Calculations with r2SCAN+rVV10 in the unnamed plane-wave code give the density of states near the Fermi level and maximum atomic spin moment of the 6 point defects in crystals that contain niobium shown in the table. The crystal structures were relaxed beforehand with r2SCAN.

```
crystal    crystal structure                                                              defect  DOS within 0.4 eV of the Fermi level (states/eV per atom)  max. spin moment of an atom (μB)
NbCo4Pt                F-43m                                 Pt-on-Co antisite, cell of 24 atoms                                                       0.95                              1.86
Hf3NbCo8                 R3m  Co-on-Hf antisite (next to 12 Co, 3 Hf and 1 Nb), cell of 36 atoms                                                       0.95                              1.73
Nb2Co9W                  R3m                          Nb vacancy (site 2 of 2), cell of 35 atoms                                                       0.69                              1.48
TaNb2Co3              P4/mmm                                           W-doped, cell of 24 atoms                                                       0.50                              1.73
NbV3O8                  Cmmm                           O vacancy (site 3 of 3), cell of 23 atoms                                                       0.27                              1.36
Ba2NbFeO6             P4/mmm                                   Cu interstitial, cell of 31 atoms                                                       0.17                              3.68
```

Knowing the maximum atomic spin moment of a crystal in this table says little about its density of states near the Fermi level.